## Crystals that contain arsenic and their lattice thermal conductivity at 300 K, density and formation energy

The table below lists the lattice thermal conductivity at 300 K, density and formation energy of 6 crystals that contain arsenic, calculated with PET-OMat-S in UPET.

| crystal | structure | lattice thermal conductivity at 300 K (W/(m K)) | density (g/cm³) | formation energy (eV/atom) |
|---|---|---|---|---|
| Cd2GeSnAs4 | I-4 | 5 | 5.3 | -0.10 |
| LiMgAs | half-Heusler | 9 | 2.9 | -0.75 |
| GaIn2As3 | I-4m2 | 13 | 5.2 | -0.25 |
| ZnSnAs2 | P-4m2 | 16 | 5.3 | -0.19 |
| GaAlAs2 | I-42d | 32 | 4.3 | -0.40 |
| AlGa2As2P | I-4m2 | 34 | 4.2 | -0.40 |

On the whole, the formation energy follows the density, with a higher density usually accompanied by a higher formation energy.